# Calculated volume per atom, density and band gap for crystals of space group R-3m

The values in this table are volume per atom, density and band gap for 11 crystals of space group R-3m, calculated in VASP 6.6.1 at the LDA level. The mean atomic mass column comes from the chemical formula alone, not from the calculations.

| crystal | volume per atom (Å³) | density (g/cm³) | band gap (eV) | mean atomic mass (u) |
|---|---|---|---|---|
| Ge | 22.14 | 5.4 | 0.00 | 72.63 |
| GaGeTe | 26.51 | 5.6 | 0.02 | 89.98 |
| Bi2Se3 | 27.21 | 8.0 | 0.04 | 130.97 |
| Co3Sn2S2 | 14.57 | 7.8 | 0.00 | 68.33 |
| Bi2Te3 | 32.74 | 8.1 | 0.14 | 160.15 |
| Pb2TeSe | 29.99 | 8.6 | 0.37 | 155.24 |
| Ca2AsI | 28.56 | 4.1 | 1.20 | 70.49 |
| PtTe | 22.03 | 12.2 | 0.00 | 161.34 |
| In3Cu | 20.31 | 8.3 | 0.00 | 102.00 |
| CsH | 27.84 | 4.0 | 1.63 | 66.96 |
| ScAl | 19.62 | 3.0 | 0.00 | 35.97 |

In most cases, a crystal whose band gap is larger also has a volume per atom that is larger. CsH and Bi2Te3 are a case where the trend breaks. Although CsH has the larger band gap, at 1.63 eV versus 0.14 eV, its volume per atom is smaller, at 27.84 Å³ versus 32.74 Å³.

One thing to be aware of is that LDA band gaps are usually smaller than measured band gaps.